Computed Young's modulus and volume per atom for crystals that contain tungsten

The table below gives calculated values of the Young's modulus and volume per atom for 16 crystals that contain tungsten. All calculations used PET-OMat-S as implemented in UPET.

| crystal | structure | Young's modulus (GPa) | volume per atom (Å³) |
|---|---|---|---|
| Nb3W | P4/mmm | 59 | 17.64 |
| CrGa8W | C2/m | 99 | 15.55 |
| Ti2TaAl8W | Imm2 | 174 | 15.77 |
| TiNi2WSi4 | P2/m | 192 | 13.36 |
| Zr2HfNbW4Si8 | Pm | 230 | 15.59 |
| VWSi4 | Amm2 | 246 | 13.44 |
| TiIrWMo | F-43m | 265 | 15.45 |
| Ti2Ru3W | P4/mmm | 279 | 14.72 |
| Ru12WMo3 | Pmm2 | 285 | 14.26 |
| VAl2Fe4W | P4/mmm | 290 | 12.06 |
| Hf2RuWN4 | Pmmm | 296 | 10.87 |
| W5Si9Sn | Fmm2 | 347 | 14.32 |
| Ru3W | Cu3Au type | 395 | 14.36 |
| PtIrW2 | Pmm2 | 407 | 15.35 |
| Cr2WB3 | Amm2 | 448 | 9.16 |
| VW2CN2 | P3m1 | 505 | 9.96 |

At 505 GPa, the Young's modulus of VW2CN2 is the highest in the table. That of Nb3W, 59 GPa, is the lowest. There is a clear tendency for the volume per atom to be smaller in crystals whose Young's modulus is higher. Exceptions do occur. PtIrW2 has a higher Young's modulus than TiNi2WSi4 (407 GPa against 192 GPa), yet its volume per atom is larger (15.35 Å³ against 13.36 Å³). Calculations of this kind do not show whether all of these crystals can be made, and some of them exist only on paper.